Crystals of space group Cm compared by band gap and effective hole mass

Calculations with RPBE in SIESTA supplied the band gap and effective hole mass shown for the 8 crystals of space group Cm in this table. The crystal structures used here had been relaxed beforehand with PBEsol.

| crystal | band gap (eV) | hole mass (mₑ) |
|---|---|---|
| AlGaIn4As6 | 0.361 | 0.069 |
| Si11Ge | 0.510 | 0.252 |
| AlGaInN3 | 1.399 | 0.485 |
| Al2Ga3InN6 | 1.959 | 0.617 |
| Zn4Cd3SnO8 | 0.779 | 0.995 |
| Sc2InBN4 | 0.973 | 1.196 |
| Al3InO6 | 3.248 | 2.901 |
| Sc3InO6 | 3.641 | 3.073 |

As a rule, though with exceptions, a crystal whose band gap is larger also has a larger effective hole mass. Not every pair follows it, however. For AlGaInN3 the band gap is 1.399 eV and for Zn4Cd3SnO8 it is 0.779 eV, so AlGaInN3 has the larger band gap, but its effective hole mass of 0.485 mₑ is smaller than the 0.995 mₑ found for Zn4Cd3SnO8.

Another departure from the trend appears with Al2Ga3InN6 and Sc2InBN4. Although the band gap of Al2Ga3InN6 is larger (1.959 eV compared with 0.973 eV for Sc2InBN4), its effective hole mass (0.617 mₑ) is smaller than that of Sc2InBN4 (1.196 mₑ). Separating out the 3 crystals that contain oxygen gives a mean band gap of 2.556 eV for that group and 1.040 eV for the remainder.